The values in the following table are the change in volume per atom and maximum atomic spin moment of 7 point defects in crystals that contain oxygen. I obtained them from HSE06 calculations carried out in the unnamed plane-wave code.

```
crystal  crystal structure                      defect  change in volume (%)  max. spin moment of an atom (μB)
Y2O3                 P-3m1   P-doped, cell of 45 atoms                 3.083                             0.575
HfO2                Pca2_1                     12.5% Y                 2.824                             0.473
Y2Si2O7             P2_1/m  Ga-doped, cell of 44 atoms                 1.720                             0.448
SiO2                 I-42d  Ga-doped, cell of 48 atoms                 1.381                             0.160
ScTaO4                P2/c                    12.5% Ir                -0.350                             0.983
VO2                   Pnma  Cr-doped, cell of 24 atoms                -0.524                             2.556
TaBiO4                 P-1  Zr-doped, cell of 24 atoms                -0.815                             0.237
```

I find no clear connection between change in volume per atom and maximum atomic spin moment among these crystals. I find the largest change in volume per atom for P-doped Y2O3 and the smallest for Zr-doped TaBiO4, at 3.083 % and -0.815 % respectively.